The table that follows gathers 7 crystals of space group P6_3/mmc together with their effective electron mass and effective hole mass. The values are not measured but calculated, with PBE as implemented in FLEUR MaX-R8.1. Before these calculations, I relaxed the structures with a different method, PBEsol. I have included the mean atomic mass for reference. It is taken from the formula, not computed.

```
crystal	electron mass (mₑ)	hole mass (mₑ)	mean atomic mass (u)
Na3P	0.08	0.251	25.0
KBeSb	0.47	0.283	56.6
Hf2SN2	0.44	0.435	83.4
Li3As	0.29	0.497	23.9
Li3P	0.29	0.659	12.9
AlInO3	0.27	1.482	38.0
GaInO3	0.20	1.622	46.5
```

No crystal in the table exceeds GaInO3 in effective hole mass (1.622 mₑ), and none falls below Na3P (0.251 mₑ). I have looked for a pattern linking effective hole mass and effective electron mass in these data and found none that is clear.